The table below lists the maximum atomic spin moment and maximum gap near the Fermi level of 11 point defects in crystals that contain hafnium, calculated with r2SCAN in the unnamed code. The structures used here come from an earlier relaxation with PBEsol, not with the method used for these values.

<table>
<tr><th>crystal</th><th>crystal structure</th><th>defect</th><th>max. spin moment of an atom (μB)</th><th>max. gap near the Fermi level (eV)</th></tr>
<tr><td>ZrHfGe2O8</td><td>I-4</td><td>Al-doped, cell of 24 atoms</td><td>0.1</td><td>4.60</td></tr>
<tr><td>MgHfTiO5</td><td>Amm2</td><td>Ta-doped, cell of 48 atoms</td><td>0.3</td><td>3.38</td></tr>
<tr><td>Zr2HfGeO8</td><td>Pm</td><td>Nb-doped, cell of 24 atoms</td><td>0.4</td><td>3.81</td></tr>
<tr><td>ZrHf3O8</td><td>P-4m2</td><td>Ta-doped, cell of 48 atoms</td><td>0.4</td><td>4.13</td></tr>
<tr><td>HfO2</td><td>Pca2_1</td><td>Nb-doped, cell of 24 atoms</td><td>0.5</td><td>3.22</td></tr>
<tr><td>HfGeO4</td><td>I4_1/a</td><td>N-doped, cell of 24 atoms</td><td>0.6</td><td>2.72</td></tr>
<tr><td>ZrHf2Sn3N8</td><td>P1</td><td>Sn vacancy (site 3 of 3), cell of 27 atoms</td><td>0.6</td><td>0.63</td></tr>
<tr><td>Zr2HfTiO8</td><td>I-42m</td><td>Zr vacancy, cell of 23 atoms</td><td>0.7</td><td>2.56</td></tr>
<tr><td>BaHfSO2</td><td>P4mm</td><td>Hf vacancy, cell of 29 atoms</td><td>0.9</td><td>3.56</td></tr>
<tr><td>Hf2TiVO8</td><td>Pm</td><td>F-doped, cell of 24 atoms</td><td>1.2</td><td>2.44</td></tr>
<tr><td>HfTiCo2Sb2</td><td>R3m</td><td>Co-on-Hf antisite, cell of 24 atoms</td><td>2.4</td><td>0.42</td></tr>
</table>

The maximum atomic spin moment ranges from 0.1 μB for Al-doped ZrHfGe2O8 to 2.4 μB for the Co-on-Hf antisite in HfTiCo2Sb2. There is a general tendency for the maximum atomic spin moment to fall as the maximum gap near the Fermi level rises, though not in every case. The Hf vacancy in BaHfSO2 and N-doped HfGeO4 go against this. The maximum gap near the Fermi level of the Hf vacancy in BaHfSO2 is larger (3.56 eV against 2.72 eV), but its maximum atomic spin moment is larger than that of N-doped HfGeO4 (0.9 μB against 0.6 μB).